**Calculated mean nearest-neighbour distance, density of states near the Fermi level and Fermi velocity of crystals of two elements**

The data set covers 8 crystals of two elements. For each of them it gives the mean nearest-neighbour distance, density of states near the Fermi level and Fermi velocity, calculated with AM05 using Quantum ESPRESSO.

| crystal | mean nearest-neighbour distance (Å) | DOS within 0.2 eV of the Fermi level (states/eV per atom) | mean Fermi velocity (×10⁵ m/s) |
|---|---|---|---|
| VFe (CsCl type) | 2.453 | 1.40 | 2.67 |
| FeW3 (Fm-3m) | 2.663 | 0.63 | 3.09 |
| FePt3 (Cu3Au type) | 2.721 | 1.10 | 3.18 |
| PtRu (R-3m) | 2.706 | 1.37 | 4.47 |
| NbN (NiAs type) | 2.191 | 0.20 | 4.79 |
| PtSn2 (fluorite) | 2.791 | 0.33 | 9.07 |
| Mg3Al (Cu3Au type) | 3.086 | 0.41 | 10.08 |
| ZnAu (NiAs type) | 2.638 | 0.26 | 10.54 |

At the top end of the density of states near the Fermi level range stands VFe with 1.40 states/eV per atom. The bottom end is NbN with 0.20 states/eV per atom. Crystals with a higher density of states near the Fermi level mostly have a lower Fermi velocity, though not every pair follows this.

Against this tendency, PtRu has a higher density of states near the Fermi level than FeW3 (1.37 states/eV per atom against 0.63 states/eV per atom) but a higher Fermi velocity (4.47 ×10⁵ m/s against 3.09 ×10⁵ m/s). Averaged over the 3 crystals that contain iron, the density of states near the Fermi level is 1.04 states/eV per atom, against 0.51 states/eV per atom for the rest.